# Summary of computed electron affinity, band gap and ionisation energy for films with (10-10) faces

For 11 films with (10-10) faces, the electron affinity, band gap and ionisation energy were calculated with HSE06@PBE using GPAW. The results are given in the table below. The geometries used here were taken from earlier relaxations with PBEsol.

```
crystal,crystal structure,film,electron affinity (eV),band gap (eV),ionisation energy (eV)
BeO(10-10),wurtzite,9.3 Å,1.099,7.311,8.41
LiGaS2(10-10),P-3m1,12.2 Å,4.520,2.331,6.85
AgCl(10-10),wurtzite,3.6 Å,3.337,3.301,6.64
Li2HCl(10-10),R-3m,4.8 Å,1.940,4.501,6.44
Cd3Se2S(10-10),–,"11 Å, S at the surface",4.353,2.064,6.42
Cs5RbCl6(10-10),P-3m1,12.6 Å,1.915,4.469,6.38
MgTe(10-10),wurtzite,11.9 Å,3.067,3.272,6.34
ZnSe(10-10),wurtzite,10.3 Å,3.593,2.725,6.32
CdHgS2(10-10),P6_3mc,10.8 Å,4.714,1.494,6.21
CdTe(10-10),wurtzite,4.0 Å,3.265,2.469,5.73
SiC(10-10),wurtzite,"5.3 Å, H-capped",1.240,4.444,5.68
```

Among these crystals, the electron affinity reached its maximum of 4.714 eV for CdHgS2(10-10) and its minimum of 1.099 eV for BeO(10-10). On the whole, the electron affinity and the band gap moved in opposite directions: crystals whose electron affinity was larger mostly had a smaller band gap. An exception was Li2HCl(10-10), whose electron affinity of 1.940 eV exceeded the 1.240 eV of SiC(10-10), while its band gap of 4.501 eV was larger than the 4.444 eV of SiC(10-10). Averaged over the 3 crystals that contain sulfur, the electron affinity was 4.529 eV, whereas the average over the rest was 2.432 eV.